For 8 crystals of the CsCl type, density of states near the Fermi level and lattice parameter a were calculated with rev-vdW-DF2 using CP2K 2026.2. The results are given below.

\begin{tabular}{lrr}
\hline
crystal & DOS within 0.2 eV of the Fermi level (states/eV per atom) & a (Å) \\
\hline
TiTa & 2.0 & 3.25 \\
ScRu & 0.9 & 3.19 \\
InSn & 0.6 & 3.85 \\
ScAl & 0.4 & 3.37 \\
CdPd & 0.4 & 3.27 \\
InPd & 0.4 & 3.30 \\
ZrOs & 0.2 & 3.28 \\
RuSi & 0.1 & 2.94 \\
\hline
\end{tabular}

No clear relation between density of states near the Fermi level and lattice parameter a is seen in this table. The largest value of lattice parameter a is found for InSn, the smallest for RuSi. The two values are 3.85 Å and 2.94 Å.